### Band gap and lattice parameter a in a set of crystals of space group P4_2/mnm that contain oxygen

Below you'll find band gap and lattice parameter a of 6 crystals of space group P4_2/mnm that contain oxygen, as calculated with LDA+U in VASP 6.6.1. Mean atomic mass in the table comes from the formula, not from the calculations.

```
crystal  mean atomic mass (u)  band gap (eV)   a (Å)
WO2                        72            0.0  4.9397
NbO2                       42            0.0  4.9324
HfO2                       70            3.9  4.7767
MoO2                       43            0.0  4.6332
TiO2                       27            2.3  4.5927
SiO2                       20            5.7  4.1631
```

Crystals with a larger lattice parameter a mostly have a higher mean atomic mass as well, though not in every case. Not every crystal follows the trend. For NbO2 the lattice parameter a is 4.9324 Å, larger than the 4.7767 Å of HfO2, and still its mean atomic mass (42 u) is lower than that of HfO2 (70 u).

Between WO2 and NbO2 there is little difference in lattice parameter a (4.9397 Å vs. 4.9324 Å), but a clear one in mean atomic mass (72 u vs. 42 u). WO2 has the largest lattice parameter a here (4.9397 Å), and SiO2 the smallest (4.1631 Å).